# The lattice parameter c and band gap of crystals of space group Fmm2 that contain nitrogen, as calculated

Listed below are 7 crystals of space group Fmm2 that contain nitrogen with their lattice parameter c and band gap. All values were calculated with rVV10 in the unnamed plane-wave code.

| crystal | c (Å) | band gap (eV) |
|---|---|---|
| BN | 4.355 | 3.435 |
| AlB2N3 | 4.702 | 2.987 |
| GaB2N3 | 4.741 | 2.891 |
| ScB2N3 | 4.877 | 0.991 |
| InB2N3 | 4.920 | 2.086 |
| AlN | 5.304 | 1.345 |
| GaN | 5.534 | 0.627 |

The band gap ranges from 0.627 eV for GaN to 3.435 eV for BN. The band gap and the lattice parameter c broadly run in opposite directions: the crystals with a larger band gap mostly have a smaller lattice parameter c. This does not hold for InB2N3 and ScB2N3. The band gap of InB2N3 is larger (2.086 eV against 0.991 eV), but its lattice parameter c is larger, at 4.920 Å against 4.877 Å.